Results for films that contain copper: mean nearest-neighbour distance and net spin moment per atom

Below are the mean nearest-neighbour distance and net spin moment per atom of 8 films that contain copper, all calculated with PBEsol using Quantum ESPRESSO 7.5.

\begin{tabular}{lrrrr}
\hline
crystal & crystal structure & film & mean nearest-neighbour distance (Å) & net moment per atom (μB) \\
\hline
CrCuS2(11-20) & R3m & 3.5 Å & 2.216 & 0.8 \\
NiCu(11-20) & R-3m & 7.4 Å & 2.398 & 0.2 \\
Co2Cu3(001) & Immm & 12.2 Å & 2.412 & 0.7 \\
MnCuAs(100) & P4/nmm & 5.3 Å & 2.431 & 1.2 \\
CoCuAg(001) & – & 11 Å, Ag at the surface & 2.449 & 0.6 \\
CoCu2(001) & – & 11 Å, Cu at the surface & 2.449 & 0.6 \\
NiCu2Ag(001) & – & 9 Å, Ni at the surface & 2.478 & 0.0 \\
FeCu3(110) & – & 10 Å, Fe at the surface & 2.488 & 0.8 \\
\hline
\end{tabular}

In this table, the mean nearest-neighbour distance and the net spin moment per atom show no clear relation. At the top of the net spin moment per atom range is MnCuAs(100) with 1.2 μB, and at the bottom is NiCu2Ag(001) with 0.0 μB.